**Table of crystals of two elements: degree of spin polarisation near the Fermi level and net spin moment per atom**

With PBE in FLEUR, the degree of spin polarisation near the Fermi level and net spin moment per atom were calculated for 13 crystals of two elements. The results are listed in the table. A separate method, LDA, was used earlier to relax the structures. The mean atomic mass was not calculated here. It is given by the chemical formula alone.

| crystal | structure | degree of spin polarisation (%) | mean atomic mass (u) | net moment per atom (μB) |
|---|---|---|---|---|
| VO2 | fluorite | 100 | 27.6 | 0.3 |
| SmTe | NiAs type | 99 | 139.0 | 3.0 |
| TbAs | rock salt | 97 | 116.9 | 3.0 |
| MnAl | CsCl type | 83 | 41.0 | 0.9 |
| Ni3Pd | Pmm2 | 82 | 70.6 | 0.6 |
| FeO | rock salt | 78 | 35.9 | 2.0 |
| CoO | rock salt | 68 | 37.5 | 1.2 |
| Co4Cu | Immm | 67 | 59.9 | 1.3 |
| CoCu3 | Cmmm | 46 | 62.4 | 0.3 |
| Ce3In | Cu3Au type | 32 | 133.8 | 0.5 |
| MnPt3 | Cu3Au type | 31 | 160.0 | 1.0 |
| MnNi3 | Cu3Au type | 15 | 57.8 | 1.1 |
| Fe3Co | Cmmm | 1 | 56.6 | 2.1 |

No clear tendency links the net spin moment per atom to the mean atomic mass in these data.